Young's modulus, product of resistivity and mean free path and formation energy calculated for crystals that contain molybdenum

Listed below are 7 crystals that contain molybdenum together with their Young's modulus, product of resistivity and mean free path and formation energy. These quantities were computed at the PBEsol level, and GPAW was used for all calculations.

```
crystal	Young's modulus (GPa)	resistivity × mean free path (×10⁻¹⁶ Ω m²)	formation energy (eV/atom)
TiTaIrMo (F-43m)	317.58	18.8	-0.5714
NbMoGe4 (P4/mmm)	316.55	21.2	-0.3235
TiIrWMo (F-43m)	319.76	10.7	-0.3139
TiAlWMo (P4mm)	248.65	17.0	-0.1953
TiMo3 (Cmmm)	249.17	6.8	-0.0698
TiMo (CsCl type)	48.23	3.6	-0.0444
WMo2 (I4/mmm)	356.39	6.7	-0.0087
```

Among the crystals considered, WMo2 has the highest formation energy, at -0.0087 eV/atom, while the lowest formation energy, -0.5714 eV/atom, is obtained for TiTaIrMo. A tendency for the product of resistivity and mean free path to be smaller in crystals whose formation energy is higher can be seen in the table. This tendency does not hold for NbMoGe4 and TiTaIrMo. Although NbMoGe4 has the higher formation energy of the two (-0.3235 eV/atom against -0.5714 eV/atom), its product of resistivity and mean free path, 21.2 ×10⁻¹⁶ Ω m², is larger than that of TiTaIrMo, 18.8 ×10⁻¹⁶ Ω m².